For 15 films with (11-20) faces, the surface energy and mean nearest-neighbour distance were calculated with PET-OMAD-S. The calculations were done in UPET 0.3.1. The table shows the results.

| crystal | crystal structure | film | surface energy (J/m²) | mean nearest-neighbour distance (Å) |
|---|---|---|---|---|
| Zn2TeSe(11-20) | P3m1 | 8.2 Å | 0.3 | 2.446 |
| GaInSbAs(11-20) | P3m1 | 6.6 Å | 0.4 | 2.554 |
| In2PN(11-20) | P3m1 | 3.8 Å | 0.5 | 2.152 |
| CuAu2Sn3(11-20) | R-3c | 3.7 Å | 0.6 | 2.624 |
| GaAs(11-20) | wurtzite | 6.1 Å | 0.6 | 2.433 |
| PdTeSe(11-20) | P3m1 | 5.9 Å | 0.7 | 2.498 |
| SiGe6C(11-20) | P3m1 | 5.7 Å | 0.8 | 2.231 |
| CaPbS2(11-20) | R-3m | 6.1 Å | 0.8 | 2.792 |
| Al4SbP3(11-20) | R3m | 6.0 Å | 0.8 | 2.380 |
| VGaC2(11-20) | P3m1 | 6.7 Å | 1.3 | 1.864 |
| AlGaO3(11-20) | R-3 | 9.8 Å | 1.8 | 1.855 |
| TaWN2(11-20) | P-6m2 | 4.3 Å | 2.6 | 2.075 |
| Al2GaN3(11-20) | P-3m1 | 8.7 Å | 2.7 | 1.955 |
| TiCrC2(11-20) | R-3m | 7.3 Å | 3.0 | 1.964 |
| Hf2Ti2C3N(11-20) | R-3m | 6.3 Å | 3.3 | 2.037 |

Most crystals with a higher surface energy show a smaller mean nearest-neighbour distance. This does not have to hold for every pair. Comparing CaPbS2(11-20) and In2PN(11-20) shows an exception. The surface energy is higher for CaPbS2(11-20) (0.8 J/m²) than for In2PN(11-20) (0.5 J/m²). The mean nearest-neighbour distance, however, is larger for CaPbS2(11-20) (2.792 Å) than for In2PN(11-20) (2.152 Å). Another case is Hf2Ti2C3N(11-20) compared with AlGaO3(11-20). Here Hf2Ti2C3N(11-20) has 3.3 J/m² for the surface energy and AlGaO3(11-20) has 1.8 J/m². For the mean nearest-neighbour distance, the value of Hf2Ti2C3N(11-20) is 2.037 Å and that of AlGaO3(11-20) is 1.855 Å. This means that Hf2Ti2C3N(11-20) has the higher surface energy but a larger mean nearest-neighbour distance.